For 9 crystals that contain tellurium, the band gaps were calculated with HSEsol. The calculations were done in VASP 6.6.1. The table shows the results. The atomic positions and cells were relaxed with PBE beforehand. The calculations did not produce the mean atomic mass. It was worked out from the formula.

<table>
<tr><th>crystal</th><th>mean atomic mass (u)</th><th>band gap (eV)</th></tr>
<tr><td>HgSnPb4Te6 (P-3m1)</td><td>159</td><td>0.4</td></tr>
<tr><td>PbTe (rock salt)</td><td>167</td><td>1.2</td></tr>
<tr><td>BeCdTeSe (P3m1)</td><td>82</td><td>2.0</td></tr>
<tr><td>NaYbTe2 (R-3m)</td><td>113</td><td>1.9</td></tr>
<tr><td>KNaTe (half-Heusler)</td><td>63</td><td>2.7</td></tr>
<tr><td>CdHgTeSe (R3m)</td><td>130</td><td>0.2</td></tr>
<tr><td>Zn3Be2Te3S2 (Cm)</td><td>66</td><td>1.3</td></tr>
<tr><td>Zn3Be2Te3Se2 (R3m)</td><td>75</td><td>1.6</td></tr>
<tr><td>MnCd4Te5 (Imm2)</td><td>114</td><td>1.3</td></tr>
</table>

- KNaTe has a band gap of 2.7 eV. This is the largest band gap in the table. CdHgTeSe has the smallest band gap, at 0.2 eV.
- Most crystals with a higher mean atomic mass show a smaller band gap. This does not have to hold for every pair.
- Comparing NaYbTe2 and Zn3Be2Te3S2 shows an exception. The mean atomic mass is higher for NaYbTe2 (113 u) than for Zn3Be2Te3S2 (66 u). The band gap, however, is larger for NaYbTe2 (1.9 eV) than for Zn3Be2Te3S2 (1.3 eV).